The table lists the minimum direct gaps of 18 crystals that contain silicon. The values were calculated with GLLB-SC in GPAW. Before the calculations, all structures were relaxed with HSE06. Unlike the other values, the mean atomic mass follows directly from the formula.

| crystal | minimum direct gap (eV) | mean atomic mass (u) |
|---|---|---|
| FeSi (P2_13) | 0.4 | 42 |
| RuSi (P2_13) | 0.4 | 65 |
| Sr3SiO (Imma) | 1.0 | 61 |
| Ag2SiSe3 (Cmc2_1) | 1.7 | 80 |
| ZnSiAs2 (I-42d) | 2.0 | 61 |
| Zn4SiSn3P8 (C2) | 2.1 | 56 |
| Mg2Si (antifluorite) | 2.5 | 26 |
| Si3Sn3N8 (C2) | 3.0 | 39 |
| Cu2SiS3 (Cmc2_1) | 3.2 | 42 |
| Hf3Si3N8 (C2) | 3.7 | 52 |
| Si3Ge3N8 (C2) | 5.0 | 30 |
| HfSi5N8 (I-4) | 5.8 | 31 |
| Li8SiSnO8 (Amm2) | 6.5 | 18 |
| ZnSiO3 (R-3) | 6.7 | 28 |
| CaSi2O5 (C2/c) | 8.8 | 22 |
| SiO2 (C222_1) | 10.1 | 20 |
| SiO2 (P6_3/mmc) | 10.2 | 20 |
| BaSiF6 (R-3m) | 13.2 | 35 |

Most crystals with a higher mean atomic mass show a smaller minimum direct gap. The tendency does not hold for BaSiF6 and Li8SiSnO8. The mean atomic mass of BaSiF6 is higher: 35 u against 18 u. But its minimum direct gap is larger: 13.2 eV against 6.5 eV. ZnSiAs2 and FeSi likewise depart from the pattern. Although ZnSiAs2 has a higher mean atomic mass (61 u versus 42 u), its minimum direct gap is larger (2.0 eV versus 0.4 eV). The mean minimum direct gap is 7.2 eV for the 6 crystals that contain oxygen. It is 3.6 eV for the rest.